# Table of elastic constant C11, volume per atom and elastic constant C12 for crystals that contain oxygen

The values in the table are computed ones: the elastic constant C11, volume per atom and elastic constant C12 of 12 crystals that contain oxygen, from MACE-MPA-0 runs in MACE 0.3.16.

\begin{tabular}{lrrr}
\hline
crystal & C11 (GPa) & volume per atom (Å³) & C12 (GPa) \\
\hline
AlCuC2O6 (R-3) & 230.90 & 9.7 & 77 \\
ScHf2TaO8 (I-4) & 372.72 & 11.2 & 132 \\
LaSc2AlO6 (R3) & 268.86 & 12.2 & 128 \\
BaMgPt6O8 (Pm-3) & 263.65 & 12.7 & 137 \\
YTi2TaO8 (I-4m2) & 311.65 & 12.7 & 97 \\
NaLu2CuO4 (I-4m2) & 170.62 & 12.9 & 177 \\
SrAs2O6 (P-31m) & 260.12 & 13.0 & 108 \\
La2YScO6 (P3m1) & 141.49 & 14.5 & 167 \\
Al2In2S3O3 (R3) & 158.94 & 14.6 & 128 \\
Lu2SeO2 (P-3m1) & 207.85 & 16.2 & 81 \\
La2YScO6 (P-3m1) & 168.02 & 16.8 & 151 \\
HgO (zinc blende) & 83.30 & 18.7 & 81 \\
\hline
\end{tabular}

The highest elastic constant C11 belongs to ScHf2TaO8 (372.72 GPa), the lowest elastic constant C11 to HgO (83.30 GPa). Most crystals with a higher elastic constant C11 show a smaller volume per atom, but this holds as a tendency rather than a rule. The tendency does not hold for YTi2TaO8 and AlCuC2O6. The elastic constant C11 of YTi2TaO8 is higher, 311.65 GPa compared with 230.90 GPa, but its volume per atom, 12.7 Å³, is larger than that of AlCuC2O6, 9.7 Å³. For NaLu2CuO4 the elastic constant C11 is 170.62 GPa, for La2YScO6 (P-3m1) it is 168.02 GPa, almost the same. Their volume per atom, on the other hand, is 12.9 Å³ and 16.8 Å³.